For this exercise, the effective electron masses of 13 crystals of four elements were calculated with PBEsol, using FLEUR, and collected in the table below. The structures used here had first been relaxed with a different method, PBE. The mean atomic mass in the table was not a result of the calculations but followed directly from the formula.

| crystal | electron mass (mₑ) | mean atomic mass (u) |
|---|---|---|
| BaSrCl2F2 (Imma) | 0.58 | 56 |
| Ba2HfTiO6 (Fm-3m) | 0.65 | 60 |
| YScInN3 (P3m1) | 0.47 | 48 |
| Ca2MgCdF8 (Pmm2) | 0.61 | 31 |
| Cs2YAgCl6 (Fm-3m) | 0.39 | 68 |
| Ba2ZrTiO6 (Fm-3m) | 0.62 | 51 |
| ScGaCu2O4 (P-3m1) | 0.46 | 38 |
| CsLiBrCl (P4/nmm) | 0.39 | 64 |
| Cs2RbYCl6 (Fm-3m) | 0.44 | 65 |
| Cs2NaYCl6 (Fm-3m) | 1.62 | 59 |
| MgPb2SeS2 (Imm2) | 0.22 | 97 |
| Ba2TiPbO6 (Fm-3m) | 0.37 | 63 |
| ZrTiPb2O6 (P4/mmm) | 0.27 | 65 |

At one end of the range stood Cs2NaYCl6, with an effective electron mass of 1.62 mₑ, the largest effective electron mass in the table. At the other end stood MgPb2SeS2, with 0.22 mₑ. Crystals with a higher mean atomic mass mostly had a smaller effective electron mass, though the tendency was not strict. One exception was Ba2HfTiO6. Its mean atomic mass of 60 u was higher than the 38 u of ScGaCu2O4, but its effective electron mass of 0.65 mₑ was larger than the 0.46 mₑ of ScGaCu2O4. Likewise, Cs2NaYCl6 did not follow the pattern. Its mean atomic mass was 59 u, higher than the 48 u of YScInN3, while its effective electron mass was 1.62 mₑ and thus larger than the 0.47 mₑ found for YScInN3. We split the table into the 3 crystals that contain lead and the others. The mean effective electron mass was 0.29 mₑ for the first group and 0.62 mₑ for the second.